For 9 crystals that contain oxygen, this entry gives net spin moment per atom and formation energy as obtained from PBEsol calculations in VASP 6.6.1.

```
crystal    structure  net moment per atom (μB)  formation energy (eV/atom)
TiCrO4          Cmmm                     0.333                     -2.5290
La2MnCdO6         R3                     0.300                     -2.5141
Ti4MnFeO8      F-43m                     0.483                     -2.5044
BaMoO3          Cmcm                     0.254                     -2.2682
Ba2FeSnO6       Cmmm                     0.374                     -2.1334
ScMn2BiO6         R3                     0.800                     -2.0476
CsFeMo2O8      P-3m1                     0.417                     -1.9346
CrSbO4          Cmcm                     0.480                     -1.4687
RbKMn2O3        R-3m                     1.128                     -1.1680
```

Of the crystals listed, RbKMn2O3 has the highest formation energy, -1.1680 eV/atom, and TiCrO4 the lowest, -2.5290 eV/atom. In most cases, a crystal whose formation energy is higher also has a larger net spin moment per atom. Against the trend, BaMoO3 combines a higher formation energy than TiCrO4 (-2.2682 eV/atom versus -2.5290 eV/atom) with a smaller net spin moment per atom (0.254 μB versus 0.333 μB). Calculations of this kind do not show whether all of these crystals can be made, and some exist only on paper.